Below are the ionisation energy, minimum direct gap and electron affinity of 9 films with (11-20) faces that contain nitrogen. All values come from calculations with PBEsol in VASP. Structures used here come from an earlier relaxation with PBE.

| crystal | crystal structure | film | ionisation energy (eV) | minimum direct gap (eV) | electron affinity (eV) |
|---|---|---|---|---|---|
| BN(11-20) | wurtzite | 3.8 Å | 6.25 | 2.6 | 4.1 |
| Al2PN(11-20) | R3m | 8.7 Å | 5.04 | 0.9 | 4.3 |
| ScAlN2(11-20) | P3m1 | 5.0 Å | 4.31 | 1.8 | 2.6 |
| InN(11-20) | wurtzite | 9.0 Å | 5.42 | 0.4 | 5.0 |
| YAlN2(11-20) | R3m | 5.1 Å | 3.61 | 1.1 | 2.7 |
| AlN(11-20) | wurtzite | 9.4 Å | 5.89 | 2.9 | 3.0 |
| Ga2PN(11-20) | P3m1 | 7.1 Å | 5.38 | 1.0 | 4.4 |
| B2PN(11-20) | R3m | 8.7 Å | 4.86 | 0.9 | 4.7 |
| YScInN3(11-20) | P3m1 | 10.1 Å | 3.74 | 1.0 | 2.8 |

Of all entries, AlN(11-20) shows the largest minimum direct gap and InN(11-20) the smallest, with 2.9 eV and 0.4 eV respectively. Crystals with a larger electron affinity mostly have a smaller minimum direct gap. The tendency does not hold for BN(11-20) and YAlN2(11-20). Of the two, BN(11-20) has the larger electron affinity (4.1 eV against 2.7 eV), while its minimum direct gap is larger: 2.6 eV against 1.1 eV.